### Table of band gap and mean nearest-neighbour distance for single layers that contain selenium

For 16 single layers that contain selenium, we worked out the band gap and mean nearest-neighbour distance. The method was r2SCAN, and the program was VASP. The table shows the values.

| crystal | band gap (eV) | mean nearest-neighbour distance (Å) |
|---|---|---|
| TaSn3Se8 | 0.0 | 2.6498 |
| TaMoSe2S2 | 0.0 | 2.4678 |
| TiSe2 | 0.0 | 2.5556 |
| ReTeSe | 0.0 | 2.5989 |
| Hf2Sn2Te3Se4S | 0.0 | 2.6932 |
| NbSnSe4 | 0.0 | 2.6307 |
| GeBiAsSe4 | 0.2 | 2.7151 |
| Sn3Te2Se3S | 0.3 | 2.7304 |
| NbReSe4 | 1.2 | 2.5292 |
| ZrPt3SeS7 | 1.2 | 2.4099 |
| PtSnSeS3 | 1.5 | 2.4427 |
| Mo4Te2SeS5 | 1.5 | 2.4634 |
| Ga6Te3Se2S | 1.6 | 2.4851 |
| In4SeS3 | 2.1 | 2.5442 |
| AlGaSeS | 2.2 | 2.3706 |
| Al5InSe4S2 | 2.3 | 2.3992 |

Crystals with a larger band gap mostly have a smaller mean nearest-neighbour distance. This is a trend, not a strict rule. An exception is Sn3Te2Se3S. Its band gap is larger than that of TaMoSe2S2, at 0.3 eV against 0.0 eV. Its mean nearest-neighbour distance is larger, though, at 2.7304 Å against 2.4678 Å. The same happens with In4SeS3 and ZrPt3SeS7. In4SeS3 has a larger band gap than ZrPt3SeS7, 2.1 eV compared with 1.2 eV. Its mean nearest-neighbour distance is larger, though: 2.5442 Å compared with 2.4099 Å. Of all the crystals, Sn3Te2Se3S has the largest mean nearest-neighbour distance (2.7304 Å). AlGaSeS has the smallest mean nearest-neighbour distance (2.3706 Å).